Calculated with revPBE+D3(BJ) in Quantum ESPRESSO 7.5, the maximum atomic spin moment and maximum gap near the Fermi level of 6 point defects in crystals that contain oxygen are collected in the table below. Structures used here had been relaxed beforehand with PBE.

```
crystal	crystal structure	defect	max. spin moment of an atom (μB)	max. gap near the Fermi level (eV)
Al3GaO6	R3	Hg-doped, cell of 40 atoms	0.176	3.0
MgZnO2	P3m1	Zn vacancy (site 2 of 2), cell of 31 atoms	0.376	1.9
AsPO4	–	F-doped, sheet, cell of 24 atoms	0.167	2.2
Li3PO4	Pmn2_1	P vacancy, cell of 31 atoms	1.159	3.6
NaLiCl2O8	Amm2	Te-doped, cell of 24 atoms	0.153	3.3
Ca3SiO5	R3m	Cu-doped, cell of 27 atoms	0.519	2.3
```

Sorting by maximum atomic spin moment does not bring the maximum gaps near the Fermi level into any recognisable pattern. At the top of the maximum atomic spin moment range sits the P vacancy in Li3PO4 with 1.159 μB. At the bottom is Te-doped NaLiCl2O8 with 0.153 μB.